# Crystals that contain molybdenum compared by mean nearest-neighbour distance and maximum atomic spin moment

The table lists the mean nearest-neighbour distance and maximum atomic spin moment of 8 crystals that contain molybdenum, calculated with PBEsol in GPAW 26.7.0.

```json
[
  {"crystal": "FeMoB2 (Pmc2_1)", "mean nearest-neighbour distance (Å)": 1.99, "max. spin moment of an atom (μB)": 1.40},
  {"crystal": "CoMoSi4 (Cmmm)", "mean nearest-neighbour distance (Å)": 2.52, "max. spin moment of an atom (μB)": 0.50},
  {"crystal": "CoMoB (P-62m)", "mean nearest-neighbour distance (Å)": 2.22, "max. spin moment of an atom (μB)": 0.15},
  {"crystal": "TiMo3C2N2 (P3m1)", "mean nearest-neighbour distance (Å)": 2.15, "max. spin moment of an atom (μB)": 0.25},
  {"crystal": "TiMo3CN3 (P3m1)", "mean nearest-neighbour distance (Å)": 2.13, "max. spin moment of an atom (μB)": 0.28},
  {"crystal": "FeCo2Mo3B3 (Amm2)", "mean nearest-neighbour distance (Å)": 2.21, "max. spin moment of an atom (μB)": 1.26},
  {"crystal": "FeMo7 (Im-3m)", "mean nearest-neighbour distance (Å)": 2.68, "max. spin moment of an atom (μB)": 2.02},
  {"crystal": "Al6WMo (C2/m)", "mean nearest-neighbour distance (Å)": 2.69, "max. spin moment of an atom (μB)": 0.36}
]
```

The maximum atomic spin moment ranges from 0.15 μB for CoMoB to 2.02 μB for FeMo7. Knowing the mean nearest-neighbour distance of a crystal in this table says little about its maximum atomic spin moment. Splitting the table by whether the crystals contain iron gives a mean maximum atomic spin moment of 1.56 μB for those 3 and 0.31 μB for the others. Similar mean nearest-neighbour distance does not mean similar maximum atomic spin moment: CoMoB and FeCo2Mo3B3 have mean nearest-neighbour distances of 2.22 Å and 2.21 Å, yet maximum atomic spin moments of 0.15 μB and 1.26 μB.